**A table of crystals that contain oxygen with their minimum direct gap and electronic permittivity**

We consider 8 crystals that contain oxygen. Their minimum direct gap and electronic permittivity, given in the table, are results of PBEsol calculations carried out in VASP 6.6.1.

```
crystal     structure  minimum direct gap (eV)  electronic relative permittivity
SiO2       P2_12_12_1                     5.55                             2.255
LiAlO2         Pna2_1                     5.13                             2.844
La2AlGaO6      P4/mmm                     3.53                             4.897
TiSn3O8          Immm                     1.82                             5.160
HfTiO4           P2/c                     2.89                             5.257
NbBO4        I4_1/amd                     2.79                             5.922
TiSiO4         P2_1/c                     1.45                             5.932
ZrTiO4           Pnc2                     3.14                             6.059
```

The minimum direct gap and the electronic permittivity tend to move in opposite directions: where the minimum direct gap is larger, the electronic permittivity is mostly lower. Consider, as a counterexample, ZrTiO4 and TiSn3O8. The minimum direct gap is 3.14 eV for ZrTiO4 and 1.82 eV for TiSn3O8, whereas the electronic permittivity is 6.059 and 5.160, so the electronic permittivity of ZrTiO4 is higher despite its larger minimum direct gap. The highest electronic permittivity in the table belongs to ZrTiO4 (6.059), the lowest to SiO2 (2.255). Grouping the table, we obtain a mean electronic permittivity of 5.602 for the 4 crystals that contain titanium and of 3.979 for all others.